Results for films with (110) faces: minimum direct gap and ionisation energy

This table collects 15 films with (110) faces. Their minimum direct gap and ionisation energy were calculated with VASP 6.6.1 at the LAK level. We started from structures that had been relaxed with PBE.

```
crystal       crystal structure                    film  minimum direct gap (eV)  ionisation energy (eV)
HgTe(110)           zinc blende                  14.1 Å                      0.4                   5.021
PbS(110)              rock salt                  10.6 Å                      0.5                   4.527
MgSe(110)             rock salt                   5.8 Å                      0.8                   4.806
YScInN3(110)                  –  10 Å, Y at the surface                      1.2                   3.933
CdTe(110)           zinc blende                  11.7 Å                      1.7                   5.509
SrTe(110)             rock salt                  11.9 Å                      1.8                   4.259
Ga3B2N5(110)                  –   8 Å, B at the surface                      1.9                   6.326
Cd3Se2S(110)             Cmc2_1                  12.7 Å                      1.9                   6.243
GaN(110)            zinc blende                   8.0 Å                      2.0                   5.989
SiC(110)            zinc blende        20.1 Å, H-capped                      2.4                   5.338
AlAs(110)           zinc blende                   4.1 Å                      2.7                   5.934
TaAlO4(110)                C2/m                  10.9 Å                      4.4                   7.338
LiSi2N3(110)             Cmc2_1                  13.8 Å                      4.5                   5.814
KNaCl2(110)                   –   8 Å, K at the surface                      5.1                   5.988
NaLiCl2(110)                  –  8 Å, Li at the surface                      5.3                   7.319
```

Crystals with a larger minimum direct gap tend to have a higher ionisation energy as well, though not in every case. An example that goes the other way: the minimum direct gap of LiSi2N3(110) (4.5 eV) is larger than that of Ga3B2N5(110) (1.9 eV), and still LiSi2N3(110) has a lower ionisation energy, 5.814 eV compared with 6.326 eV. Among the crystals in the table, TaAlO4(110) has the highest ionisation energy at 7.338 eV, and YScInN3(110) has the lowest at 3.933 eV.